Calculated mean nearest-neighbour distance, Poisson's ratio and Young's modulus for crystals that contain oxygen

For 9 crystals that contain oxygen, mean nearest-neighbour distance, Poisson's ratio and Young's modulus were calculated with PBEsol using the unnamed code. The results are listed below.

| crystal | structure | mean nearest-neighbour distance (Å) | Poisson's ratio | Young's modulus (GPa) |
|---|---|---|---|---|
| TlCu7O4 | C2/m | 1.8870 | 0.463 | 19.3 |
| ZrTiSi2O8 | P1 | 1.7069 | 0.040 | 31.7 |
| GaPO4 | C222_1 | 1.5891 | 0.026 | 48.6 |
| MgTeH2O5 | C2/c | 1.5523 | 0.255 | 60.6 |
| Zn5CdO6 | P3m1 | 1.9788 | 0.384 | 93.5 |
| GaIn3Cd2O8 | R-3m | 2.0975 | 0.351 | 130.5 |
| ThHf2O6 | P-31m | 2.1095 | 0.319 | 187.7 |
| YGaO3 | P6_3cm | 1.9878 | 0.303 | 199.3 |
| Nb3WO8 | C2/m | 1.9976 | 0.316 | 294.4 |

The largest mean nearest-neighbour distance in the table belongs to ThHf2O6 at 2.1095 Å, the smallest to MgTeH2O5 at 1.5523 Å. Crystals with a larger mean nearest-neighbour distance mostly have a higher Young's modulus as well. The tendency does not hold for TlCu7O4 and MgTeH2O5. With mean nearest-neighbour distance values of 1.8870 Å and 1.5523 Å, the Young's modulus of TlCu7O4 is lower: 19.3 GPa against 60.6 GPa. A similar mean nearest-neighbour distance does not mean a similar Young's modulus: Zn5CdO6 and Nb3WO8 have 1.9788 Å and 1.9976 Å, but 93.5 GPa and 294.4 GPa.